A comparison of point defects in crystals that contain oxygen by change in volume per atom and distance to the site's neighbours

The table below lists the change in volume per atom and distance to the site's neighbours of 11 point defects in crystals that contain oxygen, all of which I calculated with PBEsol in VASP.

\begin{tabular}{lrrrr}
\hline
crystal & crystal structure & defect & change in volume (\%) & mean distance to neighbours (Å) \\
\hline
KBa2Nb3O9 & P-3m1 & 16.7\% W & -0.658 & 1.99 \\
KNb4O5F & P4/mmm & 20\% B & 2.609 & 2.11 \\
MgZnAl4O8 & F-43m & Cd-doped, cell of 28 atoms & 4.269 & 2.18 \\
MgZnO2 & P4/mmm & Cu-doped, −1.5\% biaxial strain in the (001) plane, cell of 32 atoms & 0.526 & 2.12 \\
RhO2 & rutile & 25\% F & 5.283 & 2.11 \\
Mg3ZnO4 & Pmm2 & Li-doped, +0.75\% biaxial strain in the (010) plane, cell of 32 atoms & -0.935 & 2.10 \\
Ba2ZrNbO6 & P4/mmm & 16.7\% Cl & 18.404 & 2.50 \\
MgZn2O3 & P3m1 & Y-doped, cell of 36 atoms & 3.049 & 2.15 \\
Co5O8 & F-43m & Cu-doped, cell of 26 atoms & 0.311 & 1.92 \\
Zr3SiO8 & P-43m & Ga-doped, cell of 48 atoms & 1.042 & 1.86 \\
Zn2CdO3 & P6\_3mc & N-doped, cell of 36 atoms & -0.120 & 1.95 \\
\hline
\end{tabular}

In general I found that a larger distance to the site's neighbours goes together with a larger change in volume per atom, but not in every case. I noticed at least one case that does not fit. With 2.10 Å, the distance to the site's neighbours of Li-doped Mg3ZnO4 is larger than the 1.86 Å of Ga-doped Zr3SiO8, but the change in volume per atom of Li-doped Mg3ZnO4 is smaller, at -0.935 % against 1.042 %. The 3 crystals that contain niobium have a mean change in volume per atom of 6.785 %, while the others have a mean of 1.678 %. I found the largest change in volume per atom for Ba2ZrNbO6 with 16.7% Cl, at 18.404 %, while the smallest belongs to Li-doped Mg3ZnO4, at -0.935 %.